### Films that contain rubidium: electron affinity, ionisation energy, minimum direct gap and surface energy

We used Quantum ESPRESSO with PBEsol to calculate the electron affinity, ionisation energy, minimum direct gap and surface energy of 11 films that contain rubidium. The table shows what came out.

```
crystal	crystal structure	film	electron affinity (eV)	ionisation energy (eV)	minimum direct gap (eV)	surface energy (J/m²)
CsRbSe(100)	P4/nmm	8.6 Å	1.786	3.28	1.575	0.217
RbK5Cl6(010)	C2/m	20.0 Å	1.429	5.84	4.416	0.280
CsRbH2(11-20)	R-3m	8.6 Å	0.858	3.01	2.151	0.236
RbGeCl3(100)	P2_1/m	21.9 Å	2.167	5.81	3.660	0.116
Rb2CdCl4(100)	I4/mmm	5.2 Å	2.833	6.38	3.974	0.129
Rb2PdC2(11-20)	P-3m1	10.7 Å	1.210	2.45	1.305	0.311
RbK2Cl3(110)	I4/mmm	12.7 Å	1.235	6.14	4.910	0.119
RbAuS(100)	Cmcm	9.9 Å	2.329	4.16	1.842	0.192
RbNaF2(110)	P4/mmm	7.9 Å	1.031	5.56	4.531	0.058
RbYCdAs2(010)	Cmc2_1	15.0 Å	3.111	3.49	0.386	0.929
RbBr(110)	rock salt	14.5 Å	1.713	5.50	3.784	0.211
```

In general, the ionisation energy and the minimum direct gap go up together, although not in every case. This does not hold for Rb2CdCl4(100) and RbNaF2(110), though: the ionisation energy of Rb2CdCl4(100) is higher (6.38 eV compared with 5.56 eV), yet its minimum direct gap is smaller than that of RbNaF2(110) (3.974 eV compared with 4.531 eV). Of all the crystals in the table, RbK2Cl3(110) has the largest minimum direct gap (4.910 eV) and RbYCdAs2(010) the smallest (0.386 eV).